Here are calculated values for 9 crystals of three elements, covering effective hole mass and minimum direct gap, obtained with TPSS using Quantum ESPRESSO 7.5. The crystal structures were relaxed beforehand with PBEsol. The mean atomic mass given in the table is derived from the formula alone.

| crystal | structure | hole mass (mₑ) | mean atomic mass (u) | minimum direct gap (eV) |
|---|---|---|---|---|
| SrHF | half-Heusler | 5.68 | 36 | 5.3 |
| CaHF | half-Heusler | 2.23 | 20 | 5.6 |
| RbBr2F | P4/mmm | 1.68 | 66 | 1.9 |
| ScAl3N4 | P3m1 | 1.38 | 23 | 3.1 |
| Cs3I2Br | C2/m | 1.12 | 122 | 4.4 |
| BaBrF | P4/nmm | 1.10 | 79 | 5.0 |
| MgHF | half-Heusler | 0.91 | 15 | 4.8 |
| ZrPCl | P-4m2 | 0.83 | 53 | 0.8 |
| ZrSiC2 | Cm | 0.52 | 36 | 0.4 |

The minimum direct gap spans from 0.4 eV for ZrSiC2 up to 5.6 eV for CaHF. On the whole, a larger minimum direct gap goes along with a larger effective hole mass in this set. The trend breaks for BaBrF relative to RbBr2F, where a larger minimum direct gap (5.0 eV rather than 1.9 eV) comes with an effective hole mass that is smaller, namely 1.10 mₑ rather than 1.68 mₑ. For the 3 crystals that contain hydrogen, the mean minimum direct gap is 5.2 eV. The rest of the table averages 2.6 eV.